The volume per atom, bulk modulus, maximum zone-centre phonon frequency without LO shift and elastic constant C44 below were calculated for 8 crystals that contain zinc with PET-OMat-S, using UPET 0.3.1.

| crystal | volume per atom (Å³) | bulk modulus (GPa) | max. phonon at Γ, no LO shift (cm⁻¹) | C44 (GPa) |
|---|---|---|---|---|
| MgZn2Hg3Te6 (P3m1) | 34.1 | 35.5 | 260.0 | 13 |
| Zn5HgTe4Se2 (P3m1) | 28.7 | 43.6 | 213.2 | 17 |
| Zn5Te4S (R3m) | 27.6 | 44.6 | 287.7 | 19 |
| Zn3Hg5Se7S (R3m) | 27.5 | 46.6 | 245.4 | 17 |
| ZnPbS2 (P4/mmm) | 22.5 | 53.2 | 212.6 | 21 |
| Zn2HgS3 (I-4m2) | 22.3 | 60.8 | 295.9 | 37 |
| Mg2ZnNiSn2 (R3m) | 20.6 | 58.0 | 240.9 | 27 |
| MnZnSn2O6 (R3) | 12.3 | 134.6 | 577.7 | 28 |

Of all entries, MnZnSn2O6 has the highest bulk modulus (134.6 GPa) and MgZn2Hg3Te6 the lowest (35.5 GPa). The bulk modulus is mostly lower where the volume per atom is larger. Against this tendency, the volume per atom of Zn2HgS3 exceeds that of Mg2ZnNiSn2 (22.3 Å³ against 20.6 Å³), while its bulk modulus is higher: 60.8 GPa against 58.0 GPa. The 3 crystals that contain tellurium have a mean bulk modulus of 41.2 GPa. The others average 70.6 GPa.